**Computed band gap and electron affinity for a set of films that contain gallium**

For each of the 8 films that contain gallium below, the band gap and electron affinity were calculated with PBE, using GPAW. The geometries come from an earlier relaxation with PBEsol.

| crystal | crystal structure | film | band gap (eV) | electron affinity (eV) |
|---|---|---|---|---|
| GaInS3(10-10) | R32 | 3.7 Å | 1.9 | 4.375 |
| GaNO4(100) | I-4 | 6.8 Å | 2.5 | 4.300 |
| GaP(110) | – | 10 Å, P at the surface | 1.0 | 4.286 |
| Al2GaInP4(010) | Cm | 7.9 Å | 1.4 | 4.187 |
| GaN(10-10) | wurtzite | 8.3 Å | 1.7 | 3.984 |
| Ga2SbP(11-20) | P3m1 | 4.1 Å | 1.6 | 3.602 |
| GaAlN2(010) | Cm | 7.9 Å | 2.3 | 3.489 |
| AlGaInAs3(11-20) | P3m1 | 4.1 Å | 1.7 | 3.467 |

Of the crystals listed, GaNO4(100) has the largest band gap (2.5 eV) and GaP(110) the smallest (1.0 eV). Knowing the electron affinity of a crystal in this set gives little indication of its band gap. The 3 crystals that contain phosphorus have a mean band gap of 1.3 eV. For the remainder the mean is 2.0 eV. The electron affinity of GaNO4(100), 4.300 eV, is close to that of GaP(110), 4.286 eV. Their band gap, however, is quite different, at 2.5 eV and 1.0 eV.